The table lists the minimum optical phonon frequency, density and maximum zone-centre phonon frequency without LO shift of 6 crystals of space group P4mm that contain oxygen. All values were calculated with MACE-MPA-0 in MACE.

| crystal | min. optical phonon at Γ (cm⁻¹) | density (g/cm³) | max. phonon at Γ, no LO shift (cm⁻¹) |
|---|---|---|---|
| KTaBi2O6 | -150 | 7.811 | 637.50 |
| BaTiPb2O6 | -74 | 7.530 | 765.33 |
| KLuTaAlO6 | -79 | 7.268 | 791.97 |
| SrZrTiPbO6 | -66 | 6.346 | 813.37 |
| CsNbO3 | 75 | 4.719 | 811.74 |
| K2TaVO6 | -233 | 4.360 | 923.64 |

In most cases, a higher density goes with a lower maximum zone-centre phonon frequency without LO shift. There may be exceptions. An exception is SrZrTiPbO6. Its density is higher than that of CsNbO3, at 6.346 g/cm³ against 4.719 g/cm³. Its maximum zone-centre phonon frequency without LO shift is higher, though, at 813.37 cm⁻¹ against 811.74 cm⁻¹. The highest density belongs to KTaBi2O6, with 7.811 g/cm³. The lowest density belongs to K2TaVO6, with 4.360 g/cm³. A negative value in this table marks an imaginary phonon frequency. If one appears, the structure is not stable in this form.